The table lists change in volume per atom and density of states near the Fermi level for 6 point defects in crystals that contain oxygen, calculated with PBEsol in the unnamed code.

| crystal | crystal structure | defect | change in volume (%) | DOS within 0.4 eV of the Fermi level (states/eV per atom) |
|---|---|---|---|---|
| BaBiO3 | C2/m | 25% As | -6.21 | 0.018 |
| RuWO5 | Amm2 | 10% N, +0.75% biaxial strain in the (100) plane | -0.57 | 0.289 |
| Ba2Mn2Bi2O | P6_3/mmc | 25% Ga | 0.44 | 0.397 |
| Ti2O3 | R-3c | Cd-doped, cell of 40 atoms | 1.59 | 0.529 |
| Ca2Co2O5 | Pbam | Pb-doped, cell of 36 atoms | 4.57 | 0.551 |
| Ba2SmCu3O7 | Pmmm | 16.7% Li | -0.21 | 0.640 |

In most cases, the change in volume per atom increases as the density of states near the Fermi level does. One exception is Ba2SmCu3O7 with 16.7% Li compared with Cd-doped Ti2O3: its density of states near the Fermi level is higher (0.640 states/eV per atom against 0.529 states/eV per atom), but its change in volume per atom is smaller (-0.21 % against 1.59 %). Ba2SmCu3O7 with 16.7% Li has the highest density of states near the Fermi level in the table, 0.640 states/eV per atom. The lowest density of states near the Fermi level, 0.018 states/eV per atom, belongs to BaBiO3 with 25% As.